**Computed density of states near the Fermi level and formation energy: crystals that contain aluminium**

For 14 crystals that contain aluminium, density of states near the Fermi level and formation energy were calculated with PBE in VASP 6.6.1 and are tabulated below. The mean atomic mass is taken from the formula rather than computed.

| crystal | structure | DOS within 0.2 eV of the Fermi level (states/eV per atom) | mean atomic mass (u) | formation energy (eV/atom) |
|---|---|---|---|---|
| Al5NiPt4 | P3m1 | 0.405 | 97 | -0.706 |
| Al2Ga | C2/m | 0.398 | 41 | 0.027 |
| CaAlCuAs2 | Pmmm | 0.356 | 56 | -0.155 |
| AlAg3 | Fm-3m | 0.276 | 88 | -0.040 |
| Mn2AlBi | Pmn2_1 | 1.051 | 86 | 0.189 |
| AlNi2Cu2 | I4/mmm | 0.465 | 54 | -0.269 |
| Ba2AlPSe6 | P4/mmm | 0.615 | 81 | -0.869 |
| BaAl2PbO6 | P4/mmm | 0.634 | 49 | -2.158 |
| BaHfAl4 | F-43m | 0.728 | 71 | -0.070 |
| NbAlN | P4/nmm | 0.379 | 45 | -0.587 |
| Al2Co | P2/m | 0.537 | 38 | -0.333 |
| Al2CoPt2 | Imm2 | 0.654 | 101 | -0.507 |
| Al2Cu2Pt | C2/m | 0.300 | 75 | -0.502 |
| Al3Ga2As3N2 | R3m | 0.072 | 47 | -0.272 |

Values of density of states near the Fermi level run from 0.072 states/eV per atom (Al3Ga2As3N2) up to 1.051 states/eV per atom (Mn2AlBi). Sorting by the mean atomic mass gives no clear trend in the density of states near the Fermi level. Crystals that contain barium (3 in all) average 0.659 states/eV per atom in density of states near the Fermi level, against 0.445 states/eV per atom for the remaining ones.